Defect formation energy and maximum shift of a host atom of zirconium vacancies in crystals that contain oxygen

The defect formation energy and maximum shift of a host atom of 12 zirconium vacancies in crystals that contain oxygen are shown below. They were computed with VASP at the PBEsol level.

```
crystal    crystal structure                                              defect  defect formation energy (eV)  max. shift of a host atom (Å)
Zr2HfSiO8                I-4          Zr vacancy (4-fold site), cell of 23 atoms                        16.394                          0.288
Mg2ZrO4                 Imma                        Zr vacancy, cell of 27 atoms                        15.869                          0.254
ZrZnO3                   R3c                        Zr vacancy, cell of 39 atoms                        15.794                          0.463
Zr3GeO8                I-42m          Zr vacancy (4-fold site), cell of 23 atoms                        16.789                          0.260
ZrTiO4                I4_1/a                        Zr vacancy, cell of 23 atoms                        16.421                          0.402
Ba2ZrSnO6              Fm-3m                        Zr vacancy, cell of 39 atoms                        16.705                          0.158
ZrNbO4                 P-4m2                        Zr vacancy, cell of 23 atoms                         4.707                          0.298
ZrSeO                 P4/nmm                        Zr vacancy, cell of 23 atoms                         8.126                          0.204
Zr3HfO8                 Pmm2          Zr vacancy (site 1 of 2), cell of 23 atoms                        16.898                          0.282
Ba2ZrHfO6             P4/mmm                        Zr vacancy, cell of 39 atoms                        16.768                          0.184
Zr2CO                 P4/mmm  Zr vacancy (next to 4 C and 2 O), cell of 31 atoms                         4.526                          0.069
ZrHfO4                 I-4m2                        Zr vacancy, cell of 29 atoms                        17.999                          0.273
```

These crystals show no clear trend in the defect formation energy with the maximum shift of a host atom. The maximum shift of a host atom of the Zr vacancy in ZrZnO3 is 0.463 Å. This is the largest value in the table. The maximum shift of a host atom of the Zr vacancy in Zr2CO is the smallest, at 0.069 Å. The energies refer to neutral defects, with atoms exchanged with the pure elements.